# Minimum direct gap and effective electron mass of crystals that contain cadmium

For 8 crystals that contain cadmium I calculated the minimum direct gap and effective electron mass with rev-vdW-DF2, using CP2K 2026.2. The results are in the table. The geometries came from an earlier relaxation with PBEsol. Unlike the other columns, the mean atomic mass came from the formula alone.

```
crystal             minimum direct gap (eV)  electron mass (mₑ)  mean atomic mass (u)
CdTiO3 (R-3)                           3.13                 2.1                 41.65
Cd3Pb2SeS4 (Imm2)                      1.06                 1.1                 95.88
ZnCd2F6 (Immm)                         3.21                 0.4                 44.91
Mg2Cd3SeS4 (Imm2)                      0.84                 0.3                 59.31
Li2CdSnS4 (Pmn2_1)                     2.01                 0.3                 46.66
CdPb3Te2Se2 (R3m)                      0.51                 0.2                143.39
CdZnS2 (P6_3mc)                        1.26                 0.1                 60.48
Zn3CdHgS5 (R3m)                        0.72                 0.1                 66.94
```

ZnCd2F6 had the largest minimum direct gap in the table (3.21 eV), and CdPb3Te2Se2 had the smallest minimum direct gap (0.51 eV). There was a general tendency for a larger minimum direct gap to go with a lower mean atomic mass. Cd3Pb2SeS4 and Mg2Cd3SeS4 did not fit this. The minimum direct gap of Cd3Pb2SeS4 was larger (1.06 eV against 0.84 eV), but its mean atomic mass was higher, 95.88 u against 59.31 u. For the 3 crystals that contain selenium, the minimum direct gap averaged 0.80 eV, compared with 2.07 eV for the remaining ones. The calculations did not establish that every crystal here can be made. Several are known only on paper.